The entries in the table are the maximum atomic spin moment and gap between filled and empty levels of 10 point defects in crystals that contain nickel, computed with HSE06 in the unnamed code. The crystal structures used here had been relaxed beforehand with r2SCAN.

```
crystal      crystal structure                               defect  max. spin moment of an atom (μB)  gap between filled and empty levels (eV)
GeNi2O4                 spinel           Cl-doped, cell of 56 atoms                              1.74                                     1.020
Mg6NiO8                  Fm-3m    Mg interstitial, cell of 31 atoms                              0.94                                     2.041
Sr2NiTeO6                 I4/m            K-doped, cell of 50 atoms                              1.67                                     0.000
BaNiO2                    Cmcm           Cu-doped, cell of 32 atoms                              0.65                                     2.631
MnNiF6                     R-3  Mn-on-Ni antisite, cell of 32 atoms                              4.11                                     0.847
Ni2SiO4                 spinel            F-doped, cell of 28 atoms                              1.75                                     2.111
Ta2NiO6               P4_2/mnm           Al-doped, cell of 36 atoms                              1.74                                     0.000
ZrHf2Ni4Sb4              I-42m           Co-doped, cell of 44 atoms                              1.25                                     0.787
TiNiO3                     R-3            F-doped, cell of 40 atoms                              1.74                                     0.492
NiMoO4                    P2/c           Fe-doped, cell of 24 atoms                              3.51                                     0.871
```

Of the crystals listed, the Mn-on-Ni antisite in MnNiF6 has the largest maximum atomic spin moment, 4.11 μB, and Cu-doped BaNiO2 the smallest, 0.65 μB. Knowing the gap between filled and empty levels of a crystal in this table tells us little about its maximum atomic spin moment.